Calculated band gaps of crystals that contain gallium

For 14 crystals that contain gallium, the band gaps were calculated with HLE16, using VASP 6.6.1, and are collected in the table. The geometries used here were obtained from an earlier relaxation with r2SCAN. The mean atomic mass is not a calculated result. It follows directly from the chemical formula.

```
crystal,structure,band gap (eV),mean atomic mass (u)
Al2Ga3N5,R3m,3.26,33.32
GaN,wurtzite,2.83,41.87
AlGaCu2Se2S2,C2,1.99,55.73
Ga5As3P2,R3m,1.24,63.53
AlGa7C6,Pm,0.86,41.94
Ga4C3,R-3m,0.75,44.99
Al2Ga3Sb5,R3m,0.35,87.19
Al2Ga4Sb3As3,P3m1,0.18,76.91
Al2Ga4P3N3,P3m1,0.00,38.98
Al2Ga4Sb3P3,P3m1,0.00,65.92
Ga7InSb8,F-43m,0.00,98.56
Ga3In5Sb8,I-4m2,0.00,109.83
Ga4In2Sb3As3,P3m1,0.00,91.55
GaSb,zinc blende,0.00,95.74
```

For GaN and AlGa7C6, the values of mean atomic mass lie close together (41.87 u, 41.94 u), whereas those of band gap do not (2.83 eV, 0.86 eV). Crystals with a higher mean atomic mass mostly have a smaller band gap. An exception is seen for Ga5As3P2 and Al2Ga4P3N3: Ga5As3P2 has the higher mean atomic mass of the two (63.53 u against 38.98 u), yet its band gap is larger (1.24 eV against 0.00 eV).